**Calculated bulk modulus and elastic constant C33 of crystals that contain gallium**

Calculations with PBE in the unnamed plane-wave code were carried out for 9 crystals that contain gallium, and the resulting bulk modulus and elastic constant C33 are tabulated below.

| crystal | structure | bulk modulus (GPa) | C33 (GPa) |
|---|---|---|---|
| LaAl2GaO6 | R3 | 172.7 | 306.50 |
| ScGaIn2O6 | P-6m2 | 158.9 | 243.27 |
| Ga3AsP2 | P3m1 | 71.1 | 151.48 |
| Ga2AsP | R3m | 68.3 | 145.67 |
| Sc2GaN3 | P3m1 | 137.8 | 136.93 |
| Y2Sc3GaN6 | R3 | 130.9 | 134.38 |
| AlGaInAs3 | P3m1 | 57.1 | 118.38 |
| Y2Ga5In | I4/mmm | 63.4 | 110.73 |
| GaIn4Sb5 | I-4m2 | 37.9 | 56.64 |

As a rule, though not without exceptions, the elastic constant C33 is higher for those crystals whose bulk modulus is higher. If Sc2GaN3 is compared with Ga3AsP2, the tendency is seen to be reversed. The bulk modulus of Sc2GaN3 (137.8 GPa) is higher than that of Ga3AsP2 (71.1 GPa), whereas its elastic constant C33 (136.93 GPa) is lower than that of Ga3AsP2 (151.48 GPa).